Point defects in crystals that contain tin: defect formation energy and density of states near the Fermi level

This table contains calculated defect formation energy and density of states near the Fermi level for 11 point defects in crystals that contain tin. Method: r2SCAN+D3(BJ). Program: VASP 6.6.1.

| crystal | crystal structure | defect | defect formation energy (eV) | DOS within 0.4 eV of the Fermi level (states/eV per atom) |
|---|---|---|---|---|
| NbSnS4 | P3m1 | Nb vacancy, cell of 23 atoms | 4.809 | 0.178 |
| TiSnTe2S2 | P3m1 | Ti vacancy, cell of 23 atoms | 4.364 | 0.290 |
| NbSnSe4 | P-3m1 | Sn vacancy, cell of 23 atoms | 4.279 | 0.669 |
| Mo3SnS8 | P-6m2 | S vacancy (site 1 of 4), cell of 35 atoms | 3.603 | 0.124 |
| TaSnS4 | P-3m1 | Sn-on-S antisite (next to 3 Ta), cell of 24 atoms | 3.034 | 0.300 |
| Nb2Sn2SeS7 | P3m1 | S-on-Sn antisite (site 2 of 2), cell of 36 atoms | 2.991 | 0.327 |
| TiSnTe2Se2 | Pm | Sn-on-Ti antisite, cell of 24 atoms | 2.337 | 0.338 |
| TiPt2SnSe8 | P3m1 | Se vacancy (site 1 of 8), cell of 35 atoms | 2.309 | 0.282 |
| ZrSnSe4 | P2/m | Se-on-Sn antisite, cell of 24 atoms | 1.765 | 0.112 |
| SiGe2SnSe4S4 | Pm | Sn-on-S antisite (next to 2 Ge and 1 Si), cell of 24 atoms | 0.813 | 0.209 |
| TaSn2Se4S2 | P3m1 | Se-on-S antisite (next to 3 Sn), cell of 36 atoms | 0.230 | 0.237 |

No clear relation between defect formation energy and density of states near the Fermi level is seen in this table. For the Ti vacancy in TiSnTe2S2 and the Sn vacancy in NbSnSe4, the defect formation energy is 4.364 eV and 4.279 eV respectively, nearly the same, whereas the density of states near the Fermi level is 0.290 states/eV per atom and 0.669 states/eV per atom.